PBEsol+D3(BJ) calculations in GPAW supplied the density of states near the Fermi level and Fermi velocity of the 7 crystals that contain silver in the following table. No relaxation was performed at this stage. The structures had already been relaxed with PBE. The column of mean atomic mass derives from the formula alone, not from the calculations.

| crystal | structure | DOS within 0.2 eV of the Fermi level (states/eV per atom) | mean atomic mass (u) | mean Fermi velocity (×10⁵ m/s) |
|---|---|---|---|---|
| AgAuBi2 | Immm | 0.473 | 181 | 7.49 |
| InAgBi2 | Immm | 0.492 | 160 | 8.61 |
| AgAu | WC type | 0.296 | 152 | 12.66 |
| Cd2AgAu | Heusler | 0.255 | 132 | 14.53 |
| CdAg2Sn | P3m1 | 0.352 | 112 | 8.84 |
| Zn2AgAu | Heusler | 0.242 | 109 | 14.29 |
| Mg2AgAu | Heusler | 0.275 | 88 | 12.71 |

On the whole, the density of states near the Fermi level is lower where the Fermi velocity is higher. A departure from this is found for InAgBi2 and AgAuBi2. Although the Fermi velocity of InAgBi2 is higher (8.61 ×10⁵ m/s versus 7.49 ×10⁵ m/s), its density of states near the Fermi level is higher (0.492 states/eV per atom versus 0.473 states/eV per atom). The Fermi velocity ranges from 7.49 ×10⁵ m/s for AgAuBi2 to 14.53 ×10⁵ m/s for Cd2AgAu.